**Crystals of space group C2/m: density of states near the Fermi level, density and mean nearest-neighbour distance**

Calculations with AM05 in SIESTA 5.4.2 gave the density of states near the Fermi level, density and mean nearest-neighbour distance shown here. The table contains 8 crystals of space group C2/m.

| crystal | DOS within 0.2 eV of the Fermi level (states/eV per atom) | density (g/cm³) | mean nearest-neighbour distance (Å) |
|---|---|---|---|
| Ti2W3 | 1.097 | 13.69 | 2.694 |
| Ru2Mo | 0.830 | 11.81 | 2.623 |
| Al2W3 | 0.393 | 13.14 | 2.680 |
| Ta2Nb3N5 | 0.392 | 11.19 | 2.161 |
| In2Au3Sn | 0.302 | 12.61 | 2.797 |
| Zr2CN | 0.255 | 7.03 | 2.295 |
| InCu2 | 0.247 | 9.14 | 2.553 |
| Zn4Te2SeS | 0.245 | 6.64 | 2.615 |

The largest value of the density of states near the Fermi level is 1.097 states/eV per atom, for Ti2W3. The smallest is 0.245 states/eV per atom, for Zn4Te2SeS. A higher density of states near the Fermi level tends to go with a higher density. The rule does not hold for every pair. Ru2Mo and Al2W3 form an exception. The density of states near the Fermi level of Ru2Mo is 0.830 states/eV per atom, against 0.393 states/eV per atom for Al2W3. The density of Ru2Mo is 11.81 g/cm³, which is lower than the 13.14 g/cm³ of Al2W3.